Volume per atom, effective electron mass and band gap computed for crystals of space group C2/c that contain oxygen

This table lists the volume per atom, effective electron mass and band gap of 14 crystals of space group C2/c that contain oxygen, calculated with PBE in VASP 6.6.1.

| crystal | volume per atom (Å³) | electron mass (mₑ) | band gap (eV) |
|---|---|---|---|
| TiGa2O5 | 10.5 | 1.26 | 2.311 |
| BaCuAgO2 | 18.3 | 1.13 | 1.699 |
| InAuO3 | 14.3 | 1.03 | 1.124 |
| GaAuO3 | 12.7 | 0.98 | 1.296 |
| Ag2CO3 | 15.2 | 0.93 | 1.476 |
| Li2ZrO3 | 10.4 | 0.77 | 3.920 |
| Li4B2O5 | 9.1 | 0.75 | 4.938 |
| Li2PbO2 | 15.1 | 0.61 | 2.375 |
| Sc2Ge2O7 | 12.8 | 0.59 | 4.163 |
| Ag2PbO2 | 18.7 | 0.58 | 1.347 |
| MgH2SeO5 | 11.3 | 0.57 | 3.418 |
| AgBiO2 | 16.4 | 0.47 | 1.157 |
| NaBiO2 | 16.1 | 0.43 | 1.182 |
| Al2Ge2O7 | 11.9 | 0.38 | 3.374 |

A larger band gap goes, for most of the crystals, with a smaller volume per atom. One case that departs from this is BaCuAgO2, whose band gap of 1.699 eV exceeds the 1.124 eV of InAuO3, while its volume per atom of 18.3 Å³ is larger than the 14.3 Å³ of InAuO3. Averaged over the 3 crystals that contain lithium, the band gap is 3.744 eV, while the remaining crystals average 2.050 eV.